This table covers 8 films with (100) faces. For each, the mean nearest-neighbour distance and surface energy were computed with MACE-MPA-0. MACE was used.

```
crystal	crystal structure	film	mean nearest-neighbour distance (Å)	surface energy (J/m²)
TaW(100)	Cmmm	4.8 Å	2.7185	3.5
Ti2Mo2CN3(100)	Imm2	4.3 Å	2.0313	2.3
FeAs2(100)	Pnnm	15.8 Å	2.3143	1.8
HfAl3(100)	I4/mmm	6.0 Å	2.8088	1.7
HfSnO4(100)	P-42_1m	9.7 Å	2.0314	1.1
TiVO4(100)	Pmn2_1	8.7 Å	1.8186	1.0
PtBi2(100)	I4/mmm	8.5 Å	2.8662	0.5
Ni2PI(100)	Pmn2_1	5.2 Å	2.2739	0.2
```

A clear link between surface energy and mean nearest-neighbour distance is not seen here. The mean nearest-neighbour distance ranges from 1.8186 Å for TiVO4(100) to 2.8662 Å for PtBi2(100).